Table of maximum gap near the Fermi level and maximum atomic spin moment, point defects in crystals that contain titanium

The table holds calculated maximum gap near the Fermi level and maximum atomic spin moment of 11 point defects in crystals that contain titanium. Method: HSE06. Program: the unnamed code. The crystal structures were relaxed beforehand with PBE, a different method.

```
crystal     crystal structure                                                                 defect  max. gap near the Fermi level (eV)  max. spin moment of an atom (μB)
TiO2                    Fd-3m                                                               12.5% Yb                                 4.3                              0.99
TiZnO3                 Pna2_1                                             Al-doped, cell of 40 atoms                                 3.9                              0.45
BaSr2Ti3O9              P-3m1                                             Sb-doped, cell of 45 atoms                                 3.3                              0.11
Zr3TiO8                 I-42m                                             Nb-doped, cell of 48 atoms                                 3.3                              0.45
TiSi2O6                    C2                                              F-doped, cell of 36 atoms                                 3.1                              0.59
Ba3HfTi2O9               Pmm2                      Hf-on-Ba antisite (site 2 of 2), cell of 30 atoms                                 3.1                              0.33
Ti3Si3N8                  P-6                                              B-doped, cell of 42 atoms                                 2.3                              0.40
BaTiO3                   Cmm2  Ti vacancy, +2.4% biaxial strain in the (110) plane, cell of 29 atoms                                 2.2                              0.59
SrTiO3                    R3m                                             Bi-doped, cell of 35 atoms                                 1.6                              0.14
Zr2HfTiO8                  Pm                             Zr vacancy (site 1 of 2), cell of 23 atoms                                 1.5                              0.90
Ba2SrTi3O9               P4mm                             Ti vacancy (site 1 of 3), cell of 29 atoms                                 1.0                              0.64
```

TiO2 with 12.5% Yb has the largest maximum atomic spin moment in the table, 0.99 μB. The smallest maximum atomic spin moment belongs to Sb-doped BaSr2Ti3O9, with 0.11 μB. No clear link between the maximum gap near the Fermi level and the maximum atomic spin moment appears here. Split the table by whether the crystals contain strontium. The 3 that do have a mean maximum atomic spin moment of 0.30 μB. The others have a mean of 0.59 μB.